Below are shear modulus and mean nearest-neighbour distance for 18 crystals that contain zinc. All values come from PET-OMat-S calculations run in UPET 0.3.1.

```
crystal         structure  shear modulus (GPa)  mean nearest-neighbour distance (Å)
Mg3Zn5Cd2Te10          Pm                   16                               2.7256
Zn2CdTe3           P6_3mc                   18                               2.7083
Zn3InSe3S          P4/mmm                   33                               2.6929
Zn5HgTe6               Pm                   19                               2.6887
Nb4ZnAl6Ag2Si3       Pmm2                   77                               2.6538
LaMn4Zn8           I4/mmm                   43                               2.5928
ZnNiCuPt             Pmm2                   53                               2.5897
ZnFeRuGe           I4/mmm                   43                               2.5210
ZnCd3Se3S             R3m                   18                               2.5116
Zn4CdTe2Se2S           Cm                   23                               2.4981
Zn6Cd2Te2SeS5        Cmm2                   24                               2.4574
Zn4CdSe3S2          I-4m2                   26                               2.4438
Mg2ZnHgS4              Cm                   21                               2.4306
Zn3HgSe2S2           Pmm2                   25                               2.4300
Zn4CdSe2S3             Cm                   27                               2.4040
Zn3SeS2              P3m1                   32                               2.3764
ZnCd2NiF8            Immm                   26                               2.0749
ZnNi3C              Pm-3m                   65                               2.0365
```

Compared crystal by crystal, mean nearest-neighbour distance and shear modulus follow no recognizable pattern.